### Crystals that contain cadmium compared by band gaps

This entry covers 14 crystals that contain cadmium. Their band gaps were calculated with GLLB-SC, using GPAW. Before these calculations, each structure had been relaxed with PBE. The mean atomic mass needs no calculation. The formula fixes it.

| crystal | structure | mean atomic mass (u) | band gap (eV) |
|---|---|---|---|
| Ba3CdF8 | Pm-3m | 56.37 | 8.540 |
| Cs2CdCl4 | I4/mmm | 74.29 | 5.333 |
| CsCdBr3 | P6_3/mmc | 97.01 | 5.086 |
| Mg3CdS4 | P3m1 | 39.20 | 4.095 |
| Cd3Br4F2 | I4/mmm | 77.20 | 3.322 |
| CdS | wurtzite | 72.23 | 2.327 |
| CdSn2O5 | Cmcm | 53.73 | 1.910 |
| ZnCdTe2 | P-4m2 | 108.25 | 1.344 |
| Cd2TeS | P-4m2 | 96.12 | 1.190 |
| Cd2TeSe | P-4m2 | 107.85 | 1.051 |
| Tl2CdGeTe4 | I-42m | 138.03 | 0.915 |
| CdHgS2 | R3m | 94.28 | 0.844 |
| Cd3HgSe4 | Pm | 106.71 | 0.699 |
| HgCdTe2 | P2 | 142.05 | 0.339 |

Sorting by mean atomic mass roughly sorts by band gap in the opposite direction. The match is not exact. CsCdBr3 has a higher mean atomic mass than CdSn2O5, at 97.01 u against 53.73 u. Yet its band gap is larger, at 5.086 eV against 1.910 eV.